The table below lists minimum direct gaps for 11 crystals that contain oxygen, calculated with LDA in ABINIT. Structural relaxation had been carried out earlier with HSE06, not with the method of these calculations. The column for mean atomic mass is obtained from the formula of each crystal and not from the calculations.

\begin{tabular}{lrrr}
\hline
crystal & structure & mean atomic mass (u) & minimum direct gap (eV) \\
\hline
SiO2 & I-42d & 20 & 5.6 \\
Li6PBrO5 & F-43m & 18 & 5.3 \\
Li6PIO5 & F-43m & 22 & 5.3 \\
Sr2SiO4 & I4/mmm & 38 & 4.5 \\
SrHfO3 & R-3c & 63 & 4.1 \\
Ba2Al3GaO8 & P3 & 40 & 3.8 \\
KNbO3 & R3m & 36 & 3.4 \\
Ta2O5 & C2/m & 63 & 3.4 \\
Ba2TiSnO6 & Fm-3m & 54 & 3.0 \\
InAsO3 & R3m & 48 & 2.9 \\
Ba2HfTiO6 & P4mm & 60 & 2.5 \\
\hline
\end{tabular}

Among these crystals the minimum direct gap is largest for SiO2 (5.6 eV) and smallest for Ba2HfTiO6 (2.5 eV). The data indicate that a smaller minimum direct gap is usually found alongside a higher mean atomic mass.

Compared with InAsO3, SrHfO3 has a higher mean atomic mass, 63 u against 48 u. Its minimum direct gap, however, is larger: 4.1 eV against 2.9 eV. The mean minimum direct gap is 3.1 eV among the 3 crystals that contain barium and 4.3 eV among the remainder.